### Calculated minimum direct gaps for crystals that contain selenium

I used GPAW with PBEsol+D3 to calculate the minimum direct gaps of the 18 crystals that contain selenium in this table. Before these calculations I had relaxed all crystal structures with PBEsol. The mean atomic mass column comes straight from the formula, not from the calculations.

```
crystal       structure  mean atomic mass (u)  minimum direct gap (eV)
GaCuSe2           I-42d                  72.8                     0.15
Cd3TeSe2         Cmc2_1                 103.8                     0.21
MgHgSe2           P-4m2                  95.7                     0.62
Zn3HgSe2S2         Amm2                  77.3                     0.75
Zn3Cd3SeS5         P3m1                  64.4                     1.12
MgCdSe2            P3m1                  73.7                     1.17
Zn3CdSe2S2         Cmm2                  66.3                     1.21
Se2C               Ima2                  56.7                     1.36
MgCdSe2           P-4m2                  73.7                     1.42
Bi2SeO2          I4/mmm                 105.8                     1.42
MgIn2Se2S2           C2                  68.0                     1.48
Zn3CdSeS3            Pm                  60.5                     1.50
Zn3PbSe2S2         Cmm2                  78.2                     1.54
MgZn3Se2S2         Cmm2                  55.3                     1.73
LiGaSe2           I-42d                  58.7                     2.15
Na6SeS2          I4/mmm                  31.2                     2.22
MgSe        zinc blende                  51.6                     2.43
Li6SeS2          I4/mmm                  20.5                     3.28
```

On the whole, the minimum direct gap is smaller where the mean atomic mass is higher. One pair that does not fit is Bi2SeO2 (mean atomic mass 105.8 u, minimum direct gap 1.42 eV) and GaCuSe2 (mean atomic mass 72.8 u, minimum direct gap 0.15 eV). The mean atomic mass of Bi2SeO2 is higher, and still its minimum direct gap is larger. The minimum direct gap ranges from 0.15 eV for GaCuSe2 to 3.28 eV for Li6SeS2.